**Calculated density of states near the Fermi level and work function for films with (100) faces**

Below are calculated density of states near the Fermi level and work function for 12 films with (100) faces. Method: MS2, program: GPAW. Before these calculations, the structures had been relaxed with PBEsol.

```
crystal	crystal structure	film	DOS within 0.2 eV of the Fermi level (states/eV per atom)	work function (eV)
CdGeTe2(100)	–	12 Å, Cd at the surface	0.305	4.632
OsB2(100)	Pmmn	7.2 Å	0.314	5.119
TaAlGa2(100)	–	8 Å, Al at the surface	0.484	4.492
LuNi2B2C(100)	I4/mmm	5.1 Å	0.509	4.292
Ga3Co(100)	P4_2/mnm	12.4 Å	0.509	4.553
WSiGe(100)	I4mm	8.1 Å	0.533	4.945
CuAgPdSn(100)	Pmn2_1	4.5 Å	0.543	4.485
CoGe(100)	C2/m	5.7 Å	0.712	4.535
TiGe2(100)	Fddd	6.2 Å	0.766	4.045
CeRh2P2(100)	P4/nmm	4.1 Å	0.987	4.123
Ba4Sr(100)	–	11 Å, Ba at the surface	1.345	2.320
CsBa3Sr(100)	–	11 Å, Cs at the surface	1.433	2.054
```

OsB2(100) has the largest work function in the table at 5.119 eV, and CsBa3Sr(100) the smallest at 2.054 eV. There is a rough inverse trend. A larger work function usually comes with a lower density of states near the Fermi level. Compare WSiGe(100) and TaAlGa2(100): WSiGe(100) has a work function of 4.945 eV and TaAlGa2(100) one of 4.492 eV, so WSiGe(100) has the larger work function. Its density of states near the Fermi level is higher, though: 0.533 states/eV per atom for WSiGe(100), 0.484 states/eV per atom for TaAlGa2(100). CoGe(100) and LuNi2B2C(100) are another exception: CoGe(100) has the larger work function (4.535 eV against 4.292 eV), yet its density of states near the Fermi level is higher (0.712 states/eV per atom against 0.509 states/eV per atom).